The table lists 14 crystals of space group I4/mmm. For each, it gives the elastic constant C12, Poisson's ratio and volume per atom. The values were calculated with PBEsol in the unnamed plane-wave code.

| crystal | C12 (GPa) | Poisson's ratio | volume per atom (Å³) |
|---|---|---|---|
| Hf2TaC3 | 171 | 0.1910 | 11.739 |
| Al3W2 | 166 | 0.3230 | 15.213 |
| W3Ge4 | 159 | 0.2074 | 14.959 |
| Al2Co | 157 | 0.2988 | 12.557 |
| LiPt8 | 153 | 0.3251 | 14.576 |
| ZrRu2Si2 | 151 | 0.3182 | 15.312 |
| Hf2TiMoN4 | 148 | 0.2810 | 10.556 |
| TaNb6 | 144 | 0.4172 | 17.533 |
| ScPd7As2 | 134 | 0.3654 | 15.936 |
| TaPd8 | 120 | 0.3418 | 14.706 |
| ThAl8Cu4 | 70 | 0.2881 | 15.334 |
| Hf6Ta | 62 | 0.3501 | 21.023 |
| La2Sb | 39 | 0.2701 | 31.318 |
| Ca2Sb | 17 | 0.2052 | 30.492 |

- The elastic constant C12 ranged from 17 GPa for Ca2Sb to 171 GPa for Hf2TaC3.
- Elastic constant C12 and volume per atom tended to move in opposite directions. A higher elastic constant C12 usually came with a smaller volume per atom.
- Al3W2 went against this. Its elastic constant C12 was higher than that of Hf2TiMoN4 (166 GPa against 148 GPa). Yet its volume per atom was larger: 15.213 Å³ against 10.556 Å³.